# Table of crystals that contain caesium with band gap and mean nearest-neighbour distance

I computed band gap and mean nearest-neighbour distance for 13 crystals that contain caesium with SCAN, using VASP 6.6.1. The results are in the table. The mean atomic mass is not computed. I derived it from the formula.

| crystal | band gap (eV) | mean nearest-neighbour distance (Å) | mean atomic mass (u) |
|---|---|---|---|
| CsKB6H6 (F-43m) | 4.9 | 1.496 | 17.4 |
| CsO2 (I4/mmm) | 0.0 | 1.876 | 55.0 |
| CsAlF4 (I-4m2) | 7.6 | 1.908 | 39.3 |
| CsInMo2O8 (P-3m1) | 4.6 | 1.909 | 47.3 |
| CsO (P6_3/mmc) | 2.3 | 2.311 | 74.5 |
| CsCdF3 (cubic perovskite) | 4.0 | 2.422 | 60.5 |
| CsCaF3 (cubic perovskite) | 8.0 | 2.438 | 46.0 |
| Cs2O (Pnma) | 2.3 | 2.735 | 93.9 |
| CsLiSe (P4/nmm) | 2.8 | 2.988 | 72.9 |
| CsCdBr3 (cubic perovskite) | 1.3 | 2.994 | 97.0 |
| CsHgBr3 (cubic perovskite) | 0.0 | 3.027 | 114.6 |
| CsMnSb (P4/nmm) | 0.9 | 3.115 | 103.2 |
| CsPbI3 (cubic perovskite) | 1.6 | 3.425 | 144.2 |

Crystals with a higher mean atomic mass mostly have a smaller band gap. One exception: Cs2O has a higher mean atomic mass than CsO2, 93.9 u against 55.0 u, but its band gap is larger, 2.3 eV against 0.0 eV.

A further case is CsCaF3 and CsKB6H6. CsCaF3 has a higher mean atomic mass than CsKB6H6 (46.0 u vs. 17.4 u), while its band gap is larger (8.0 eV vs. 4.9 eV). 3 crystals contain fluorine. Their band gap averages 6.5 eV, against 2.1 eV for the remaining ones.